For 12 crystals of space group R3m I have put together the shear modulus and elastic constant C12 below. None of these numbers are measured. They come from MACE-MPA-0+D3(BJ) calculations run in MACE 0.3.16.

<table>
<tr><th>crystal</th><th>shear modulus (GPa)</th><th>C12 (GPa)</th></tr>
<tr><td>Y2Al2InN5</td><td>80.34</td><td>160</td></tr>
<tr><td>Y2AlInN4</td><td>90.05</td><td>138</td></tr>
<tr><td>ScInCdO4</td><td>32.63</td><td>126</td></tr>
<tr><td>Si4SnC5</td><td>127.74</td><td>120</td></tr>
<tr><td>ZrGe2SnO6</td><td>39.67</td><td>114</td></tr>
<tr><td>Mg2ZnCdO4</td><td>77.01</td><td>106</td></tr>
<tr><td>Ga5AsP4</td><td>40.40</td><td>57</td></tr>
<tr><td>Al2SbP</td><td>29.83</td><td>54</td></tr>
<tr><td>ZnCdSeS</td><td>18.39</td><td>46</td></tr>
<tr><td>InSbSe3</td><td>13.98</td><td>42</td></tr>
<tr><td>AlGaIn3Sb5</td><td>19.53</td><td>34</td></tr>
<tr><td>Al2SeS</td><td>21.85</td><td>32</td></tr>
</table>

As a rough guide, the crystals whose elastic constant C12 is higher are mostly also the ones whose shear modulus is higher. An example that does not fit is ScInCdO4, whose elastic constant C12 of 126 GPa is higher than the 106 GPa of Mg2ZnCdO4, while its shear modulus, at 32.63 GPa, is lower than the 77.01 GPa of Mg2ZnCdO4. The 3 crystals that contain selenium have a mean elastic constant C12 of 40 GPa, the others one of 101 GPa. The elastic constant C12 is highest for Y2Al2InN5 (160 GPa) and lowest for Al2SeS (32 GPa).